The density and volume per atom of 10 crystals of space group P-4m2 were calculated with SevenNet at the SevenNet-l3i5 level and are collected in the table. The mean atomic mass column is derived from the formula and is not a result of the runs.

| crystal | mean atomic mass (u) | density (g/cm³) | volume per atom (Å³) |
|---|---|---|---|
| Hf3NbO8 | 63.03 | 9.255 | 11.309 |
| Mn2AgAuAs2 | 94.09 | 8.889 | 17.576 |
| Hf3Ti5N8 | 55.43 | 8.765 | 10.502 |
| Nb6InSn | 98.87 | 8.633 | 19.019 |
| Ce2FeRuSi2 | 82.22 | 7.167 | 19.050 |
| Ga4BiAs3 | 89.08 | 5.686 | 26.017 |
| AgInTe2 | 119.47 | 5.649 | 35.120 |
| AlGa3As2P2 | 55.99 | 4.197 | 22.155 |
| AlGaIn2P4 | 56.28 | 3.970 | 23.539 |
| Si2GeSnO8 | 31.29 | 2.492 | 20.850 |

In most cases a crystal with a larger volume per atom has a lower density. One exception is Ga4BiAs3, whose volume per atom of 26.017 Å³ is larger than the 20.850 Å³ of Si2GeSnO8, whilst its density, 5.686 g/cm³, is higher than 2.492 g/cm³. Ga4BiAs3 is denser than Si2GeSnO8 despite its larger volume per atom, because its atoms are heavier on average (89.08 u against 31.29 u). The largest volume per atom belongs to AgInTe2 (35.120 Å³), the smallest volume per atom to Hf3Ti5N8 (10.502 Å³).